# Films that contain oxygen: surface energy and ionisation energy

The data set covers 8 films that contain oxygen. For each of them the table gives the surface energy and ionisation energy, calculated with PBE+D3 in CP2K.

```
crystal        crystal structure    film  surface energy (J/m²)  ionisation energy (eV)
CuBiTeO(100)              P4/nmm   8.0 Å                  0.588                   3.829
LaLuO3(11-20)               P3m1   3.8 Å                  1.145                   4.406
ZnCd3O4(010)                C2/m   4.9 Å                  1.253                   4.925
Al2O3(100)                  C2/m   5.8 Å                  0.869                   6.972
Cd2As2O7(110)               C2/m  16.7 Å                  0.567                   7.159
SnO2(0001)                P3_221   8.3 Å                  0.757                   7.346
AlNO4(100)                   I-4   4.6 Å                 -0.707                   7.630
BAsO4(100)                   I-4   9.0 Å                  1.460                   8.495
```

I find the highest surface energy for BAsO4(100) (1.460 J/m²) and the lowest surface energy for AlNO4(100) (-0.707 J/m²). I could not find a clear link between the ionisation energy and the surface energy in these data.